**Crystals of three elements and their computed transverse speed of sound, Poisson's ratio and bulk modulus**

The table lists transverse speed of sound, Poisson's ratio and bulk modulus for 15 crystals of three elements. All values were calculated with Stillinger-Weber in LAMMPS 22 Jul 2025.

| crystal | structure | transverse speed of sound (km/s) | Poisson's ratio | bulk modulus (GPa) |
|---|---|---|---|---|
| Zn3TeS2 | P3m1 | 2.8 | 0.34 | 106 |
| ZnCd4S5 | Cm | 2.8 | 0.25 | 63 |
| Zn4SeS3 | P3m1 | 2.5 | 0.35 | 84 |
| Zn5Te2Se3 | Imm2 | 2.4 | 0.32 | 76 |
| Zn2CdSe3 | P3m1 | 2.3 | 0.29 | 62 |
| Cd5TeSe4 | I-4m2 | 2.2 | 0.27 | 50 |
| Zn6Te5S | P31m | 2.1 | 0.33 | 66 |
| Zn2CdTe3 | Cm | 1.9 | 0.32 | 52 |
| ZnCd7Te8 | P3m1 | 1.8 | 0.30 | 44 |
| Hg6TeS5 | P31m | 1.7 | 0.34 | 63 |
| Zn2HgTe3 | I-4m2 | 1.6 | 0.34 | 48 |
| Hg3Se2S | I-4m2 | 1.6 | 0.34 | 57 |
| Hg5TeSe4 | I-4m2 | 1.4 | 0.34 | 49 |
| Zn2HgTe3 | P1 | 1.4 | 0.39 | 62 |
| Hg5Te4Se | I-4 | 1.4 | 0.35 | 44 |

The mean bulk modulus is 73 GPa among the 6 crystals that contain sulfur. It is 54 GPa among the others. As a tendency, a higher transverse speed of sound goes with a higher bulk modulus. The tendency does not hold for ZnCd7Te8 and Zn2HgTe3 (P1). ZnCd7Te8 has a higher transverse speed of sound (1.8 km/s vs. 1.4 km/s). Its bulk modulus is nonetheless lower (44 GPa vs. 62 GPa).